# Computed density, mean nearest-neighbour distance and formation energy, crystals that contain molybdenum

We calculate the density, mean nearest-neighbour distance and formation energy of 10 crystals that contain molybdenum with r2SCAN, using the unnamed code, and collect the results in the table below.

| crystal | structure | density (g/cm³) | mean nearest-neighbour distance (Å) | formation energy (eV/atom) |
|---|---|---|---|---|
| AgMo3 | Cmmm | 10.3 | 2.71 | 0.26 |
| Pd5Mo | P-62m | 11.7 | 2.73 | −0.05 |
| TaMo7 | P4/mmm | 11.1 | 2.74 | −0.07 |
| WMoSiN | Pmm2 | 10.5 | 2.26 | −0.12 |
| Ta3WMo2 | P4/mmm | 15.2 | 2.79 | −0.16 |
| Al6CuIrMo | I4mm | 5.6 | 2.52 | −0.20 |
| Al2RhMo | P4/mmm | 7.4 | 2.64 | −0.54 |
| CrMoO6 | Cmmm | 3.7 | 1.81 | −1.60 |
| NaMoO2 | R-3m | 6.1 | 2.17 | −1.81 |
| Sr2TiMoO6 | Fm-3m | 5.6 | 2.13 | −3.03 |

At the top of the range for mean nearest-neighbour distance stands Ta3WMo2 with 2.79 Å. At the bottom stands CrMoO6 with 1.81 Å. As a rule, where the mean nearest-neighbour distance is larger, the density is higher too. One departure is seen for Al2RhMo, whose mean nearest-neighbour distance of 2.64 Å is larger than the 2.26 Å of WMoSiN, while its density of 7.4 g/cm³ is lower than the 10.5 g/cm³ of WMoSiN.